# Maximum shift of a host atom and defect formation energy across point defects in crystals that contain ruthenium

For 16 point defects in crystals that contain ruthenium we calculated the maximum shift of a host atom and defect formation energy with PBE in the unnamed plane-wave code, and the table collects those values.

```
crystal       crystal structure                                                                                defect  max. shift of a host atom (Å)  defect formation energy (eV)
ZrRuO4                     Cmmm                                                          Zr vacancy, cell of 23 atoms                          0.273                          9.80
LuRu2Si2                 I4/mmm                                                          Lu vacancy, cell of 24 atoms                          0.023                          4.53
PtRu5                     P-6m2  Ru vacancy (site 2 of 3), +1.5% biaxial strain in the (0001) plane, cell of 23 atoms                          0.116                          3.04
PtRu2                      Immm                                                          Ru vacancy, cell of 26 atoms                          0.076                          2.42
Ti3Ta3Cu2Ru4              P-3m1                                            Ru vacancy (8-fold site), cell of 35 atoms                          0.160                          2.33
MgRuSn4                  I4/mcm                                                     Mg interstitial, cell of 25 atoms                          0.239                          2.31
Ba3LiRu2O9             P6_3/mmc                                             O vacancy (6-fold site), cell of 29 atoms                          0.307                          2.23
TiNbAl2Ru4                 R-3m                                                   Ru-on-Nb antisite, cell of 32 atoms                          0.028                          2.15
Pt3Ru5                     Pmm2                                            Ru vacancy (site 4 of 5), cell of 31 atoms                          0.077                          1.67
Al2CoRu                 Heusler                                                          Ru vacancy, cell of 31 atoms                          0.045                          1.60
ZrRu                  CsCl type                                                   Zr-on-Ru antisite, cell of 32 atoms                          0.056                          1.06
Al8CoCuRu2               P4/mmm                                                   Cu-on-Al antisite, cell of 24 atoms                          0.145                          0.57
RhRu3                     P-6m2                                   Rh-on-Ru antisite (next to 12 Ru), cell of 36 atoms                          0.012                          0.18
Ru6WMo                     Amm2         Ru-on-W antisite, −4.5% biaxial strain in the (11-20) plane, cell of 32 atoms                          0.030                         -0.08
RuWN2                      P3m1                                             W vacancy (site 1 of 2), cell of 31 atoms                          0.474                         -0.51
TiRuO4                  P-42_1m                                                   Ti-on-Ru antisite, cell of 24 atoms                          0.096                         -5.95
```

Knowing the defect formation energy of a crystal in this table doesn't really tell you much about its maximum shift of a host atom. The defect formation energy spans from -5.95 eV for the Ti-on-Ru antisite in TiRuO4 up to 9.80 eV for the Zr vacancy in ZrRuO4.

So the defects are taken as neutral, and each energy refers to atoms being exchanged with the pure elements.